Table of lattice parameter c and volume per atom: crystals of space group Pmc2_1 that contain silicon

For 14 crystals of space group Pmc2_1 that contain silicon, lattice parameter c and volume per atom were calculated with LDA, using VASP. The table gives the results. Volumes from LDA tend to be slightly too small, which makes densities slightly too high.

| crystal | c (Å) | volume per atom (Å³) |
|---|---|---|
| CoNi3Si2 | 4.912 | 10.30 |
| TiCoNi2Si2 | 5.884 | 11.64 |
| CoNiSiGe | 5.192 | 12.00 |
| SiGeSn2N4 | 4.966 | 12.88 |
| NiPdSi2 | 5.314 | 12.95 |
| NiIrSiGe | 5.371 | 13.47 |
| VPt2Si3 | 5.376 | 13.92 |
| PdIrSi2 | 5.423 | 14.20 |
| Pt2MoSi3 | 5.448 | 14.39 |
| TaPt2Si3 | 5.455 | 14.90 |
| NbPt2Si3 | 5.458 | 14.91 |
| HfTiSi2 | 6.632 | 15.34 |
| ZrTiSi2 | 6.699 | 15.74 |
| ZrPt2Si3 | 5.463 | 15.80 |

Of all entries, ZrTiSi2 shows the largest lattice parameter c (6.699 Å) and CoNi3Si2 the smallest (4.912 Å). The table shows a tendency: a larger lattice parameter c goes mostly with a larger volume per atom.

The tendency does not always hold. For TiCoNi2Si2, the lattice parameter c is larger than for VPt2Si3 (5.884 Å against 5.376 Å), and still its volume per atom is smaller (11.64 Å³ against 13.92 Å³). No steady trend in lattice parameter c appears down the group: VPt2Si3 5.376 Å, NbPt2Si3 5.458 Å, TaPt2Si3 5.455 Å.